Density and volume per atom of crystals of space group Immm

Calculated values, r2SCAN in GPAW: density and volume per atom for 8 crystals of space group Immm, one row per crystal. The mean atomic mass is not a result of the calculations. It follows from the formula.

| crystal | density (g/cm³) | mean atomic mass (u) | volume per atom (Å³) |
|---|---|---|---|
| Si3PbO8 | 6.22 | 35 | 9.33 |
| SiSn3O8 | 6.48 | 43 | 10.93 |
| GeSn3O8 | 6.80 | 46 | 11.33 |
| HfSn3O8 | 7.53 | 55 | 12.18 |
| TiVGe2 | 6.71 | 61 | 15.09 |
| Sr2PdS3 | 4.34 | 63 | 24.09 |
| Ge2PbS3 | 5.65 | 75 | 21.98 |
| Pb5Se4S | 7.98 | 138 | 28.80 |

- As a rough rule, a higher mean atomic mass comes with a larger volume per atom in these crystals.
- Ge2PbS3 and Sr2PdS3 do not fit the trend: mean atomic mass 75 u against 63 u, yet volume per atom 21.98 Å³ against 24.09 Å³, so the volume per atom of Ge2PbS3 is smaller.
- Of all rows, Pb5Se4S shows the largest volume per atom, at 28.80 Å³. The smallest volume per atom belongs to Si3PbO8, at 9.33 Å³.
- Averaged over the 3 crystals that contain sulfur, the volume per atom is 24.96 Å³. For the rest it is 11.77 Å³.